**Minimum direct gaps computed for crystals that contain gallium**

For 13 crystals that contain gallium we compute the minimum direct gaps with r2SCAN, using GPAW 26.7.0, and collect the results in the table below. We take the crystal structures from relaxations carried out beforehand with LDA. The mean atomic mass does not come from the calculations. It follows directly from the formula.

| crystal | structure | mean atomic mass (u) | minimum direct gap (eV) |
|---|---|---|---|
| GaIn3Sb4 | P-43m | 112.7 | 0.30 |
| GaInAsP | R3m | 72.6 | 0.46 |
| Ga2SbAs | P-4m2 | 84.0 | 0.67 |
| AlGaIn4N6 | P3m1 | 53.3 | 0.70 |
| Ga3SbAsP | Imm2 | 72.8 | 0.85 |
| Al2GaInSe6 | R3 | 71.2 | 1.09 |
| Ga4Sb2AsP | I-4 | 78.5 | 1.24 |
| GaIn3P4 | P-43m | 67.3 | 1.44 |
| Ga2S3 | Cc | 47.1 | 2.52 |
| Al2GaInN4 | P-42m | 36.8 | 2.58 |
| LuGaIn2O6 | R3 | 57.0 | 2.91 |
| GaAlN2 | R3m | 31.2 | 3.53 |
| GaPO4 | P3_121 | 27.4 | 5.69 |

The table shows a general tendency for the minimum direct gap to drop as the mean atomic mass grows. Compare Ga4Sb2AsP with AlGaIn4N6. The mean atomic mass of Ga4Sb2AsP is higher (78.5 u against 53.3 u), while its minimum direct gap is larger (1.24 eV against 0.70 eV). GaPO4 shows the largest minimum direct gap in the table (5.69 eV), while GaIn3Sb4 shows the smallest (0.30 eV). Averaged over the 4 crystals that contain antimony, the minimum direct gap is 0.77 eV. For the rest of the table it is 2.32 eV.